## Table of substitution energy, distance to the site's neighbours and change in volume per atom for germanium-doped crystals

Below are the substitution energy, distance to the site's neighbours and change in volume per atom of 13 germanium-doped crystals. All values were calculated with MACE-MPA-0 using MACE.

| crystal | crystal structure | defect | substitution energy (eV) | mean distance to neighbours (Å) | change in volume (%) |
|---|---|---|---|---|---|
| Cu2Sb | P4/nmm | Ge-doped, cell of 24 atoms | 0.20 | 2.686 | -1.79 |
| Zr3Sn | Pm-3n | Ge-doped, cell of 32 atoms | -0.03 | 3.074 | -1.04 |
| TiSb2 | I4/mcm | Ge-doped, cell of 24 atoms | 0.47 | 2.867 | -1.04 |
| Sr2ZnSb2 | Ibam | Ge-doped, cell of 30 atoms | 1.12 | 2.614 | -1.00 |
| InB2N3 | P3m1 | Ge-doped, cell of 48 atoms | -2.21 | 2.053 | -0.70 |
| Al2AsP | R3m | Ge-doped, +4.5% biaxial strain in the (0001) plane, cell of 28 atoms | 1.33 | 2.553 | -0.06 |
| Li2GaAu | F-43m | Ge-doped, cell of 32 atoms | 0.10 | 2.704 | -0.06 |
| Ga2Pt | I4/mmm | Ge-doped, −0.8% biaxial strain in the (001) plane, cell of 24 atoms | 0.30 | 2.581 | -0.01 |
| AlInAs2 | P-4m2 | Ge-doped, +3% biaxial strain in the (001) plane, cell of 32 atoms | 1.35 | 2.581 | 0.36 |
| ZrHfSi2 | P2_1/m | Ge-doped, cell of 32 atoms | 0.37 | 2.734 | 0.46 |
| LaRhSi | P2_13 | Ge-doped, cell of 24 atoms | 0.31 | 2.433 | 0.54 |
| Si2N2O | Cmc2_1 | Ge-doped, cell of 30 atoms | 2.85 | 1.815 | 1.32 |
| Na3BN2 | P2_1/c | Ge-doped, cell of 24 atoms | 3.29 | 1.798 | 8.11 |

Ge-doped Zr3Sn comes out on top for distance to the site's neighbours with 3.074 Å, while Ge-doped Na3BN2 sits at the bottom with 1.798 Å. On the whole, the change in volume per atom goes down as the distance to the site's neighbours goes up, although some crystals may not fit the trend. Compare Ge-doped ZrHfSi2 with Ge-doped InB2N3. The distance to the site's neighbours is larger for Ge-doped ZrHfSi2 (2.734 Å against 2.053 Å), but the change in volume per atom of Ge-doped ZrHfSi2 is larger (0.46 % against -0.70 %). Averaged over the 3 crystals that contain nitrogen, the distance to the site's neighbours is 1.889 Å. The other crystals average 2.683 Å. We treat the defects as neutral, with energies given for exchange of atoms with the pure elements.